This table holds the formation energy, mean nearest-neighbour distance and density of 11 crystals of 5 elements. All values were computed in VASP 6.6.1 at the PBEsol level.

| crystal | formation energy (eV/atom) | mean nearest-neighbour distance (Å) | density (g/cm³) |
|---|---|---|---|
| La2YScBe4O10 (P1) | -3.179 | 1.753 | 5.3 |
| LaYSc3BiO9 (Cm) | -3.130 | 2.138 | 6.1 |
| NaCaHfNbO6 (F-43m) | -2.983 | 2.146 | 5.6 |
| AlGa3InAs3P2 (Cm) | -0.334 | 2.409 | 4.7 |
| Al7InSb2As2P4 (Cm) | -0.331 | 2.427 | 3.6 |
| Al3Tl3Sb2AsP3 (P31m) | -0.035 | 2.488 | 5.7 |
| Al2GaInSb2As2 (Pmm2) | -0.183 | 2.550 | 4.8 |
| TiSn3TeSe3S4 (R3m) | -0.517 | 2.557 | 5.0 |
| V2FeCoNi6Pd6 (I-42m) | -0.084 | 2.557 | 10.1 |
| MgCd2HgTe2S2 (Cm) | -0.527 | 2.613 | 5.5 |
| CsRbSnI5Cl (Imm2) | -1.164 | 3.025 | 4.5 |

The highest density in the set belongs to V2FeCoNi6Pd6 at 10.1 g/cm³, the lowest to Al7InSb2As2P4 at 3.6 g/cm³. There is no clear connection here between the mean nearest-neighbour distance and the density. The mean nearest-neighbour distance is almost equal for Al2GaInSb2As2 (2.550 Å) and V2FeCoNi6Pd6 (2.557 Å), but the density is 4.8 g/cm³ for the first and 10.1 g/cm³ for the second.